## Density, mean nearest-neighbour distance and effective electron mass of crystals of space group Pmmm

Here you will find calculated values of the density, mean nearest-neighbour distance and effective electron mass for 8 crystals of space group Pmmm. The calculations were done with PBE in VASP. The mean atomic mass depends only on the formula and is listed for reference, not as a calculated result.

| crystal | density (g/cm³) | mean nearest-neighbour distance (Å) | electron mass (mₑ) | mean atomic mass (u) |
|---|---|---|---|---|
| CsPbIBr2 | 4.5 | 3.269 | 0.6 | 125.4 |
| CsSnI2Cl | 4.1 | 3.235 | 0.8 | 108.2 |
| CsCdIF2 | 4.9 | 2.668 | 0.4 | 82.0 |
| YScInN3 | 6.1 | 2.329 | 0.3 | 48.5 |
| BaSrZrSnO6 | 6.1 | 2.254 | 0.4 | 53.1 |
| BaMgZrHfO6 | 6.1 | 2.240 | 0.4 | 52.7 |
| SrHfTiPbO6 | 7.7 | 2.165 | 0.8 | 61.7 |
| ZrHfGe2O8 | 6.5 | 1.989 | 0.3 | 45.2 |

Of all crystals in the table, CsPbIBr2 has the largest mean nearest-neighbour distance (3.269 Å) and ZrHfGe2O8 the smallest (1.989 Å). The density and the mean nearest-neighbour distance tend to run in opposite directions here: a higher density usually comes with a smaller mean nearest-neighbour distance. Compare CsPbIBr2 with CsSnI2Cl. Although CsPbIBr2 has the higher density (4.5 g/cm³, against 4.1 g/cm³ for CsSnI2Cl), its mean nearest-neighbour distance of 3.269 Å is larger than the 3.235 Å of CsSnI2Cl.